## Table of formation energy, volume per atom and density for crystals that contain silver

Below you find the formation energy, volume per atom and density of 8 crystals that contain silver. None of these values were measured. They were calculated with PBEsol in CP2K 2026.2. Note the mean atomic mass in the table. It depends only on the formula and is not a calculation result.

<table>
<tr><th>crystal</th><th>structure</th><th>formation energy (eV/atom)</th><th>mean atomic mass (u)</th><th>volume per atom (Å³)</th><th>density (g/cm³)</th></tr>
<tr><td>AgW</td><td>Cmme</td><td>0.33</td><td>145.9</td><td>16.269</td><td>14.887</td></tr>
<tr><td>ZnAg2SnTe4</td><td>Ama2</td><td>-0.20</td><td>113.8</td><td>32.410</td><td>5.830</td></tr>
<tr><td>Ag3IBr2</td><td>P-6m2</td><td>-0.33</td><td>101.7</td><td>25.062</td><td>6.739</td></tr>
<tr><td>MgAg2</td><td>Immm</td><td>-0.17</td><td>80.0</td><td>17.659</td><td>7.524</td></tr>
<tr><td>MgAg2</td><td>cubic Laves</td><td>-0.10</td><td>80.0</td><td>19.277</td><td>6.892</td></tr>
<tr><td>SrAg2S2</td><td>I4_1/amd</td><td>-0.89</td><td>73.5</td><td>23.313</td><td>5.235</td></tr>
<tr><td>Ag2H</td><td>CdI2 type</td><td>0.14</td><td>72.2</td><td>12.118</td><td>9.900</td></tr>
<tr><td>InAgS2</td><td>Ama2</td><td>-0.41</td><td>71.7</td><td>24.215</td><td>4.917</td></tr>
</table>

The formation energy and the density tend to move together. Where the formation energy is higher, the density is usually higher too. A few crystals may not follow this. The trend has exceptions, and ZnAg2SnTe4 and Ag3IBr2 are one example. ZnAg2SnTe4 has a higher formation energy than Ag3IBr2 (-0.20 eV/atom versus -0.33 eV/atom). Still, the density of ZnAg2SnTe4 is lower (5.830 g/cm³ versus 6.739 g/cm³). Which crystal has the highest density? The answer is AgW, with 14.887 g/cm³. The lowest density is found for InAgS2, with 4.917 g/cm³.